For 7 crystals that contain copper the table gives densities of states near the Fermi level. The numbers were calculated with revPBE, run in VASP. The crystal structures were relaxed beforehand with PBE, a different method from the one used here. Unlike the other columns, the mean atomic mass is fixed by the formula rather than calculated.

```
crystal             DOS within 0.2 eV of the Fermi level (states/eV per atom)  mean atomic mass (u)
Al2NiCu (P4/mmm)                                                         0.24                 44.05
Cu3Sn (Pmmn)                                                             0.27                 77.34
InCu6Sn (Pmm2)                                                           0.36                 76.85
LaCuMo2O6 (P4/mmm)                                                       0.43                 49.04
FeCuSeO (P3m1)                                                           0.64                 53.59
FeCuTeO (P3m1)                                                           0.74                 65.75
Fe2CoCu (Pmmm)                                                           0.88                 58.54
```

The highest density of states near the Fermi level belongs to Fe2CoCu, at 0.88 states/eV per atom, and the lowest density of states near the Fermi level to Al2NiCu, at 0.24 states/eV per atom. Sorting by mean atomic mass does not put the density of states near the Fermi level in any recognisable order. Averaged over the 3 crystals that contain iron, the density of states near the Fermi level is 0.75 states/eV per atom, against 0.33 states/eV per atom for the rest.